Computed net spin moments per atom for a set of crystals that contain platinum

We calculated the net spin moments per atom of 8 crystals that contain platinum with r2SCAN+rVV10, using the unnamed code, and the results are collected in the following table. Prior to these calculations, the geometries were relaxed with PBE. The mean atomic mass is not a calculated quantity but follows directly from the chemical formula.

```
crystal        structure  mean atomic mass (u)  net moment per atom (μB)
Mn2Fe2Co2PdPt        R3m                 80.12                       2.2
Fe2Co2Ni2PdPt        R3m                 81.06                       1.5
FeNiPdPt            Pmmm                104.01                       1.3
Co2PdPt             P4mm                104.84                       1.2
Co2PdPt             Pmmm                104.84                       1.2
CoNi6Pt           P4/mmm                 75.77                       0.9
MnPtF6               R-3                 45.50                       0.6
CoCuAuPt            Pmm2                128.63                       0.6
```

A comparison of the mean atomic mass with the net spin moment per atom reveals no clear trend for the crystals listed. The mean atomic mass of Mn2Fe2Co2PdPt (80.12 u) is close to that of Fe2Co2Ni2PdPt (81.06 u), whereas the net spin moment per atom is clearly different, 2.2 μB against 1.5 μB. Those 5 crystals that contain palladium show a mean net spin moment per atom of 1.5 μB, whereas the others show 0.7 μB.